The table lists the Fermi velocity and density of states near the Fermi level of 12 crystals that contain hafnium, calculated with PBEsol in Quantum ESPRESSO 7.5. The geometries come from an earlier relaxation with PBE. Mean atomic masses are taken from the formulas, not from the calculations.

```
crystal  structure  mean atomic mass (u)  mean Fermi velocity (×10⁵ m/s)  DOS within 0.2 eV of the Fermi level (states/eV per atom)
Hf3Mn       P4/mmm                   148                            2.86                                                       1.30
HfSi          Cmmm                   103                            4.99                                                       0.47
Hf2SN       P4/mmm                   101                            8.11                                                       0.51
Hf2SiC        R-3m                    99                            5.80                                                       0.36
HfWCN          R3m                    97                            6.42                                                       0.31
HfN      rock salt                    96                           10.69                                                       0.31
ZrHfN2      P4/mmm                    74                            9.87                                                       0.32
ZrHfCN      P4/mmm                    74                            8.46                                                       0.24
HfCrN2      P4/mmm                    65                            5.73                                                       0.35
HfTiN2      P4/mmm                    64                            7.25                                                       0.42
HfTiBN         R3m                    63                            4.17                                                       0.22
HfTiC2        R-3m                    63                            5.73                                                       0.15
```

At the two ends of the range in density of states near the Fermi level stand Hf3Mn, with 1.30 states/eV per atom, and HfTiC2, with 0.15 states/eV per atom. Where the density of states near the Fermi level is higher, the mean atomic mass is mostly higher too. An exception is HfTiN2. With a higher density of states near the Fermi level than HfWCN (0.42 states/eV per atom and 0.31 states/eV per atom), it has the lower mean atomic mass (64 u and 97 u). A further exception is HfCrN2, which has a higher density of states near the Fermi level than HfN (0.35 states/eV per atom against 0.31 states/eV per atom), yet its mean atomic mass is lower: 65 u against 96 u.